Crystals that contain oxygen: minimum direct gaps

We ran PBE+D3+SOC calculations in SIESTA for 6 crystals that contain oxygen. The table shows the resulting minimum direct gaps. Before these calculations, all structures had been relaxed with PBE. Mean atomic masses were not calculated. They were taken from the formulas.

```
crystal    structure  minimum direct gap (eV)  mean atomic mass (u)
SiGeO4          Cmmm                    2.491                    27
Ca4As2O       I4/mmm                    1.434                    47
Ca4Sb2O       I4/mmm                    1.090                    60
Ca4P2O        I4/mmm                    1.486                    34
Ca4Bi2O       I4/mmm                    0.697                    85
Cd2GeSnO6         R3                    0.499                    51
```

In this table, the mean atomic mass tends to drop as the minimum direct gap rises. The tendency does not hold for Ca4Sb2O compared with Cd2GeSnO6. Ca4Sb2O has the larger minimum direct gap, 1.090 eV against 0.499 eV. Its mean atomic mass of 60 u is still higher than the 51 u of Cd2GeSnO6. The minimum direct gap decreases steadily along Ca4P2O 1.486 eV, Ca4As2O 1.434 eV, Ca4Sb2O 1.090 eV, Ca4Bi2O 0.697 eV. Of all entries, SiGeO4 has the largest minimum direct gap, 2.491 eV. Cd2GeSnO6 has the smallest one, 0.499 eV.